### Calculated change in volume per atom and distance to the site's neighbours for phosphorus-doped crystals

Below are 14 phosphorus-doped crystals. For each, the table gives change in volume per atom and distance to the site's neighbours, calculated with PBE in Quantum ESPRESSO 7.5.

| crystal | crystal structure | defect | change in volume (%) | mean distance to neighbours (Å) |
|---|---|---|---|---|
| Pb6Te5Se | C2/m | P-doped, cell of 24 atoms | −2.99 | 2.98 |
| Sr3Ti2SnO9 | P4/mmm | P-doped, cell of 30 atoms | 15.43 | 2.68 |
| LaTaO4 | Cmc2_1 | P-doped, cell of 24 atoms | 1.32 | 2.52 |
| CrAgSeS | R3m | P-doped, cell of 28 atoms | −1.50 | 2.49 |
| Hf3TiC4 | R-3m | P-doped, cell of 32 atoms | 2.63 | 2.42 |
| Si4Sn | R-3m | P-doped, cell of 30 atoms | −0.47 | 2.41 |
| Mg5ZnO6 | P2/m | P-doped, cell of 24 atoms | 9.24 | 2.37 |
| SiSnC2 | P6_3mc | P-doped, cell of 32 atoms | 3.52 | 2.35 |
| PdS | P4_2/m | P-doped, cell of 32 atoms | 0.03 | 2.32 |
| TiC | P6_3/mmc | P-doped, cell of 32 atoms | 3.16 | 2.30 |
| MgZn5O6 | P3m1 | P-doped, cell of 36 atoms | 3.23 | 2.29 |
| WO3 | P4/nmm | P-doped, cell of 32 atoms | 7.49 | 2.26 |
| SiO2 | P4_2/mnm | P-doped, −3.6% biaxial strain in the (001) plane, cell of 24 atoms | 6.05 | 2.08 |
| SiC | R3m | P-doped, cell of 40 atoms | −0.53 | 1.84 |

Compare the two ends. P-doped Sr3Ti2SnO9 shows the largest change in volume per atom, 15.43 %. P-doped Pb6Te5Se shows the smallest change in volume per atom, −2.99 %. No clear link between change in volume per atom and distance to the site's neighbours appears here.